**Transverse speed of sound, elastic constant C13 and mean nearest-neighbour distance in crystals of space group P3m1 that contain sulfur**

This table gives calculated transverse speed of sound, elastic constant C13 and mean nearest-neighbour distance of 10 crystals of space group P3m1 that contain sulfur. The calculations were done with PET-OMAD-S in UPET 0.3.1.

```
crystal,transverse speed of sound (km/s),C13 (GPa),mean nearest-neighbour distance (Å)
Cd4TeSe2S,1.64,34.4,2.6163
MgCdHgS3,1.75,41.8,2.4879
Be5CdTe3S3,2.67,42.3,2.2454
Mg3Zn3TeS5,2.44,38.1,2.3803
Mg3TeS2,2.30,31.2,2.4962
MgCdS2,2.15,42.5,2.4679
Zn2HgS3,2.15,46.1,2.3489
MgCd3Te2S2,1.72,35.0,2.5942
ZnBe2Cd3Se5S,2.09,39.6,2.3873
BeCd3Se2S2,1.90,44.7,2.4027
```

The transverse speed of sound ranges from 1.64 km/s for Cd4TeSe2S to 2.67 km/s for Be5CdTe3S3. Most crystals with a larger mean nearest-neighbour distance have a lower transverse speed of sound, with some exceptions. The trend does not always hold. Mg3TeS2 has a larger mean nearest-neighbour distance than ZnBe2Cd3Se5S (2.4962 Å against 2.3873 Å), yet its transverse speed of sound is higher: 2.30 km/s compared with 2.09 km/s. Splitting the table by whether the crystals contain cadmium gives a mean transverse speed of sound of 1.99 km/s for those 7 and 2.30 km/s for the others. The mean nearest-neighbour distance hardly separates MgCdHgS3 (2.4879 Å) from Mg3TeS2 (2.4962 Å), while the transverse speed of sound does, with 1.75 km/s against 2.30 km/s.